Results for films with (001) faces: mean nearest-neighbour distance, ionisation energy, minimum direct gap and surface energy

Listed below are the mean nearest-neighbour distance, ionisation energy, minimum direct gap and surface energy of 14 films with (001) faces, as calculated with r2SCAN using VASP 6.6.1.

```
crystal       crystal structure    film  mean nearest-neighbour distance (Å)  ionisation energy (eV)  minimum direct gap (eV)  surface energy (J/m²)
SnTe(001)             rock salt   6.3 Å                                 2.90                   4.079                     0.84                   0.14
Cu2S(001)              P4_32_12  13.0 Å                                 2.24                   4.593                     1.21                   0.54
MgTe(001)             rock salt  17.9 Å                                 2.90                   5.159                     1.30                   0.28
PbS(001)              rock salt  18.0 Å                                 2.76                   4.577                     1.43                   0.22
CdO(001)              rock salt   7.1 Å                                 2.35                   4.991                     1.61                   0.77
YbTe(001)             rock salt   9.3 Å                                 3.10                   4.842                     2.06                   0.41
InI(001)                   Cmcm   9.3 Å                                 3.18                   5.437                     2.08                   0.14
LuAgSe2(001)         P2_12_12_1   6.7 Å                                 2.56                   6.486                     2.85                   0.47
TaAlO4(001)                P2/c   4.9 Å                                 1.83                   7.050                     3.18                   1.53
TlCl(001)             rock salt  12.7 Å                                 2.96                   5.752                     3.44                   0.07
MgO(001)              rock salt   8.4 Å                                 2.09                   5.448                     4.24                   1.10
CaI2(001)                  Pnnm   9.1 Å                                 3.04                   6.519                     4.38                   0.27
LaNbO4(001)              I4_1/a  11.7 Å                                 1.96                   7.164                     4.48                   0.81
CsCl(001)             rock salt  14.2 Å                                 3.47                   6.061                     5.36                   0.11
```

Of the crystals listed, CsCl(001) has the largest mean nearest-neighbour distance (3.47 Å) and TaAlO4(001) the smallest mean nearest-neighbour distance (1.83 Å). In general, a larger mean nearest-neighbour distance is accompanied by a lower surface energy.

An exception to this trend is YbTe(001): its mean nearest-neighbour distance is larger than that of SnTe(001) (3.10 Å vs 2.90 Å), yet its surface energy is higher (0.41 J/m² vs 0.14 J/m²). A further exception is found for InI(001) and TlCl(001): InI(001) has the larger mean nearest-neighbour distance of the two (3.18 Å against 2.96 Å), yet its surface energy (0.14 J/m²) is higher than that of TlCl(001) (0.07 J/m²).